Listed below are 12 germanium vacancies with their outward shift of the neighbours and defect formation energy. All values were calculated with MACE-MPA-0, using MACE.

| crystal | crystal structure | defect | mean outward shift of neighbours (Å) | defect formation energy (eV) |
|---|---|---|---|---|
| Si3Ge2SnN8 | Pm | Ge vacancy (site 2 of 2), cell of 27 atoms | 0.16 | 8.0 |
| Ge3N4 | Fd-3m | Ge vacancy (4-fold site), cell of 27 atoms | 0.13 | 5.7 |
| Ge4SeS7 | R3m | Ge vacancy (next to 6 S), cell of 23 atoms | 0.16 | 4.2 |
| Nb3Ge | Pm-3n | Ge vacancy, cell of 31 atoms | 0.02 | 4.0 |
| Si3Ge4Sn | Amm2 | Ge vacancy (next to 4 Si), −2% biaxial strain in the (001) plane, cell of 31 atoms | -0.19 | 2.5 |
| FeGe | P6/mmm | Ge vacancy (site 2 of 2), cell of 35 atoms | 0.01 | 2.1 |
| SiGe7 | Amm2 | Ge vacancy (site 4 of 5), cell of 31 atoms | -0.34 | 1.9 |
| Si5Ge6Sn | Cm | Ge vacancy (site 4 of 6), cell of 35 atoms | -0.60 | 1.9 |
| Si2Ge | P3m1 | Ge vacancy (next to 4 Ge), cell of 35 atoms | -0.37 | 1.8 |
| Si4GeSn3 | P2 | Ge vacancy, cell of 31 atoms | -0.37 | 1.0 |
| SiGe5C2 | P3m1 | Ge vacancy (next to 3 Ge and 1 Si), cell of 31 atoms | -0.37 | 0.0 |
| Si4GeC3 | Amm2 | Ge vacancy, cell of 31 atoms | -0.36 | -0.3 |

The Ge vacancy in Si3Ge2SnN8 has the highest defect formation energy in the table, at 8.0 eV, and the Ge vacancy in Si4GeC3 the lowest, at -0.3 eV. A higher defect formation energy tends to go with a larger outward shift of the neighbours, though not in every case. One exception: the Ge vacancy in Si5Ge6Sn has a higher defect formation energy than the Ge vacancy in Si4GeC3, 1.9 eV against -0.3 eV, but a smaller outward shift of the neighbours, -0.60 Å against -0.36 Å. The defects are neutral. Their energies are for atoms exchanged with the pure elements.